# On the surface energy and ionisation energy of films with (001) faces

For 15 films with (001) faces, the table gives the surface energy and ionisation energy. The values come from calculations with r2SCAN+D3(BJ)-ATM, carried out in the unnamed code.

| crystal | crystal structure | film | surface energy (J/m²) | ionisation energy (eV) |
|---|---|---|---|---|
| ThGeO4(001) | I4_1/a | 11.5 Å | 1.207 | 7.0 |
| LaBiO4(001) | C2/c | 4.1 Å | 0.816 | 6.1 |
| YSc2N3(001) | Cmcm | 4.7 Å | 1.286 | 3.2 |
| ScVO4(001) | I4_1/a | 7.9 Å | 0.858 | 8.1 |
| SiO2(001) | P4_2/mnm | 4.0 Å | 3.411 | 7.3 |
| LaScO3(001) | Pnma | 5.6 Å | 1.454 | 5.8 |
| TaAlO4(001) | C2/m | 18.4 Å | 1.062 | 7.2 |
| ScN(001) | rock salt | 20.3 Å | 1.579 | 3.7 |
| NbGaO4(001) | P2/c | 12.4 Å | 1.593 | 7.2 |
| CaSO4(001) | Cmcm | 10.5 Å | 0.529 | 7.5 |
| Cs2O(001) | Pnnm | 10.5 Å | 0.352 | 1.6 |
| SiGeN2O(001) | P2_1 | 9.6 Å | 1.802 | 6.7 |
| Mg4VO5(001) | I4/m | 4.2 Å | 1.318 | 1.9 |
| Li2TiF6(001) | P4_2/mnm | 13.6 Å | 0.405 | 8.8 |
| Mg4Zn3O7(001) | C2/m | 13.4 Å | 1.692 | 5.5 |

In these data, the surface energy and the ionisation energy appear unrelated.